### Computed band gap and mean nearest-neighbour distance for a set of films with (11-20) faces

The following table gives 11 films with (11-20) faces together with their band gap and mean nearest-neighbour distance, as obtained from PBE calculations run in Quantum ESPRESSO.

| crystal | crystal structure | film | band gap (eV) | mean nearest-neighbour distance (Å) |
|---|---|---|---|---|
| CaMg2BiN(11-20) | – | 10 Å, N at the surface | 0.00 | 2.34 |
| HgCdSe2(11-20) | P3m1 | 8.8 Å | 1.06 | 2.63 |
| HgGeAsN(11-20) | P3m1 | 7.7 Å | 0.94 | 2.06 |
| IrRu(11-20) | WC type | 6.8 Å | 0.00 | 2.60 |
| LaCuO2(11-20) | – | 8 Å, La at the surface | 2.06 | 1.94 |
| Zr2Pt2SiGe(11-20) | R3m | 6.5 Å | 0.00 | 2.57 |
| TaC(11-20) | P6_3/mmc | 3.7 Å | 0.00 | 2.04 |
| TiAl2CoNi2(11-20) | P3m1 | 4.1 Å | 0.00 | 2.40 |
| ScAuGe(11-20) | P6_3mc | 6.5 Å | 0.00 | 2.68 |
| Si3C(11-20) | R3m | 6.8 Å | 0.00 | 1.99 |
| WSi2(11-20) | P6_422 | 10.0 Å | 0.00 | 2.54 |

In this table the mean nearest-neighbour distance and the band gap show no clear relation to each other.